Films with (11-20) faces that contain germanium, with calculated surface energy and mean nearest-neighbour distance

For 12 films with (11-20) faces that contain germanium, the surface energy and mean nearest-neighbour distance were calculated with PET-OMat-S in UPET 0.3.1 and collected in the table below.

```
crystal	crystal structure	film	surface energy (J/m²)	mean nearest-neighbour distance (Å)
Be2GaCo4Ge(11-20)	R-3m	3.8 Å	1.92	2.31
ZrTiGe2(11-20)	P-6m2	7.9 Å	1.61	2.58
Fe3Ge2(11-20)	P-6m2	5.9 Å	1.47	2.40
CoNiSi2Ge2(11-20)	R3m	3.9 Å	1.14	2.33
LuAuGe(11-20)	P6_3mc	4.4 Å	1.09	2.76
NiRuGe4(11-20)	R-3m	8.1 Å	0.90	2.46
BeGeAs2(11-20)	R3m	7.7 Å	0.71	2.29
Si3Ge2SnC2(11-20)	P3m1	7.3 Å	0.70	2.03
GeSn2C(11-20)	R3m	7.8 Å	0.48	2.31
VGaGe2(11-20)	P3m1	8.2 Å	0.39	2.53
CdGeP2(11-20)	R3m	8.0 Å	0.34	2.36
GeTe(11-20)	R3m	8.4 Å	0.22	2.81
```

- The highest surface energy was calculated for Be2GaCo4Ge(11-20), at 1.92 J/m², and the lowest surface energy for GeTe(11-20), at 0.22 J/m².
- The mean nearest-neighbour distance and the surface energy showed no evident connection among these crystals.
- Be2GaCo4Ge(11-20) and BeGeAs2(11-20) had nearly the same mean nearest-neighbour distance, 2.31 Å and 2.29 Å, but clearly different values of surface energy, 1.92 J/m² and 0.71 J/m².